## Calculated density of states near the Fermi level, work function and mean nearest-neighbour distance of films with (010) faces

For 9 films with (010) faces, the density of states near the Fermi level, work function and mean nearest-neighbour distance were calculated with PBE, using CP2K, and are listed below.

```
crystal	crystal structure	film	DOS within 0.2 eV of the Fermi level (states/eV per atom)	work function (eV)	mean nearest-neighbour distance (Å)
HfWO4(010)	Cmmm	7.0 Å	0.63	3.5	1.97
PbBi(010)	–	13 Å, Pb at the surface	0.52	3.9	3.24
TiAl2(010)	Cmmm	6.0 Å	0.42	4.2	2.74
NiAs2(010)	Pnnm	5.8 Å	0.82	4.5	2.36
TiGe2(010)	Fddd	8.5 Å	0.54	4.5	2.62
PtGe2(010)	Pnnm	15.5 Å	0.45	4.6	2.52
CoWP(010)	Pnma	7.5 Å	0.96	4.8	2.29
WP2(010)	Cmc2_1	16.6 Å	0.32	5.1	2.29
NiPtW(010)	Imm2	3.8 Å	1.39	5.1	2.56
```

In this set, the mean nearest-neighbour distance does not follow the work function in any clear way. PbBi(010) shows the largest mean nearest-neighbour distance in the table, 3.24 Å. The smallest mean nearest-neighbour distance, 1.97 Å, belongs to HfWO4(010).